For 11 point defects in crystals that contain aluminium, the density of states near the Fermi level and defect formation energy given below were calculated at the PBE level using Quantum ESPRESSO.

| crystal | crystal structure | defect | DOS within 0.4 eV of the Fermi level (states/eV per atom) | defect formation energy (eV) |
|---|---|---|---|---|
| TiTa2NbAl12 | Pmmm | Nb-on-Al antisite (site 5 of 6), cell of 32 atoms | 0.3 | 0.891 |
| Al2Rh | P4/mmm | Rh interstitial, cell of 25 atoms | 0.4 | −0.164 |
| Al6Cu | C2/m | Al vacancy (next to 10 Al and 2 Cu), cell of 27 atoms | 0.4 | 0.574 |
| Al4Ni | R-3m | Al interstitial, cell of 36 atoms | 0.4 | 1.913 |
| Al4CuIr | I422 | Ir vacancy, cell of 23 atoms | 0.4 | 2.596 |
| Al4CuRu | R-3m | Ru vacancy, cell of 23 atoms | 0.4 | 1.613 |
| MnAlAu2 | Heusler | Au-on-Al antisite, cell of 32 atoms | 0.4 | 0.713 |
| Ti3Al2Mo3C4 | P3m1 | Ti vacancy (site 1 of 3), cell of 47 atoms | 0.5 | 5.085 |
| Zr2Al3In3 | P-4m2 | In-on-Al antisite (next to 4 Al, 4 In and 4 Zr), cell of 32 atoms | 0.5 | 0.379 |
| Ba5Al5Pb | P-6m2 | Al vacancy (4-fold site), cell of 32 atoms | 0.5 | 1.421 |
| Ti2AlCu | Pmmm | N interstitial, cell of 33 atoms | 0.9 | −2.412 |

The defect formation energy and the density of states near the Fermi level of these crystals do not appear to be related in any systematic way. Among the crystals listed, the Ti vacancy in Ti3Al2Mo3C4 has the highest defect formation energy (5.085 eV) and the N interstitial in Ti2AlCu the lowest (−2.412 eV). All defects are neutral, and their energies refer to atoms exchanged with the pure elements.